### Minimum optical phonon frequency and band gap across a set of crystals that contain bismuth

This section collects the minimum optical phonon frequency and band gap of 7 crystals that contain bismuth. Every value was obtained from PBE+D3(BJ) calculations carried out in VASP 6.6.1.

| crystal | structure | min. optical phonon at Γ (cm⁻¹) | band gap (eV) |
|---|---|---|---|
| BiCl3 | C2/m | 29.1 | 3.1 |
| LaBiI2O2 | P4mm | 39.0 | 1.6 |
| AlBiO3 | P3m1 | 88.9 | 1.2 |
| Bi2Sb2Te3S3 | R3m | 21.0 | 0.4 |
| Bi3SbTe5Se | Pm | 36.6 | 0.2 |
| SnPbBiP | R3m | 27.2 | 0.0 |
| Mg3BiSb | P3m1 | 66.9 | 0.0 |

Taking the 3 crystals that contain antimony as one group, their mean band gap comes to 0.2 eV, against 1.5 eV for all other crystals in the table. No clear relation between the band gap and the minimum optical phonon frequency is apparent in this table.